Crystals of space group R3: electronic permittivity and maximum zone-centre phonon frequency without LO shift

Values of electronic permittivity and maximum zone-centre phonon frequency without LO shift for 11 crystals of space group R3 are given below. They were computed with the unnamed plane-wave code using PBE. Calculations like these do not establish that every listed crystal can be made. Some are known only on paper.

| crystal | electronic relative permittivity | max. phonon at Γ, no LO shift (cm⁻¹) |
|---|---|---|
| K3SI | 2.853 | 209 |
| Al2GaInO6 | 4.061 | 665 |
| Li3SI | 4.158 | 462 |
| AlB2N3 | 4.766 | 1003 |
| AlGa2N3 | 5.434 | 676 |
| Sc3Al2GaN6 | 6.093 | 660 |
| Sc2AlN3 | 6.489 | 682 |
| Sc3GaIn2N6 | 6.894 | 599 |
| Y2Sc3GaN6 | 6.903 | 623 |
| Al3GaS6 | 8.027 | 385 |
| Mg2ZrTiS6 | 9.805 | 346 |

Electronic permittivity ranges from 2.853 for K3SI to 9.805 for Mg2ZrTiS6. There is no evident relation between electronic permittivity and maximum zone-centre phonon frequency without LO shift among these crystals.